## Table of Poisson's ratio and elastic constant C44 for crystals of space group I4_1/amd

Each row is one of 12 crystals of space group I4_1/amd. The columns hold Poisson's ratio and elastic constant C44. The values come from PET-OMAD-S calculations run in UPET.

| crystal | Poisson's ratio | C44 (GPa) |
|---|---|---|
| SiSn2 | 0.3328 | 15.30 |
| SrCu2O2 | 0.3613 | 19.45 |
| LaVO4 | 0.2859 | 20.09 |
| Sb2Se | 0.3128 | 28.75 |
| CaSi2 | 0.2413 | 39.37 |
| LuPO4 | 0.2531 | 51.41 |
| Ge2C | 0.2775 | 86.79 |
| ScPO4 | 0.2745 | 96.37 |
| ZrSiO4 | 0.2971 | 101.38 |
| MoB | 0.2431 | 184.44 |
| CrB | 0.2063 | 199.78 |
| WB | 0.2584 | 200.54 |

Where the elastic constant C44 is higher, the Poisson's ratio is usually lower. ZrSiO4 and CaSi2 are one exception to this. The elastic constant C44 of ZrSiO4 is higher (101.38 GPa against 39.37 GPa). Its Poisson's ratio is higher (0.2971 against 0.2413). ScPO4 and LuPO4 likewise break the pattern. The elastic constant C44 is higher for ScPO4 (96.37 GPa) than for LuPO4 (51.41 GPa). The Poisson's ratio of ScPO4 (0.2745) is still higher than that of LuPO4 (0.2531). The series CrB 0.2063, MoB 0.2431, WB 0.2584 replaces one element by the next one down its group. Each step raises the Poisson's ratio. The Poisson's ratio ranges from 0.2063 for CrB to 0.3613 for SrCu2O2.